Calculations with revPBE in Quantum ESPRESSO were carried out for 8 crystals of space group P4/mmm that contain oxygen. The resulting maximum atomic spin moments are summarized in the table. The crystal structures had previously been relaxed with PBE. The column of mean atomic masses is given by the formula of each crystal rather than by the calculations.

```
crystal,max. spin moment of an atom (μB),mean atomic mass (u)
FeNiO2,3.6,36.6
Ba2TaFeO6,3.4,60.7
NbFePb2O6,3.4,65.9
FePbO2,2.8,73.8
CaFeO2,2.7,32.0
Ba2MnHgO4,2.4,74.3
Ba2TaRuO6,0.6,65.3
Sr2HfRuO6,0.0,55.1
```

The maximum atomic spin moment is largest for FeNiO2 (3.6 μB) and smallest for Sr2HfRuO6 (0.0 μB). When the crystals are compared by maximum atomic spin moment, no consistent pattern in the mean atomic mass emerges. For the remaining crystals the mean maximum atomic spin moment is 1.0 μB, whereas for the 5 crystals that contain iron it is 3.2 μB.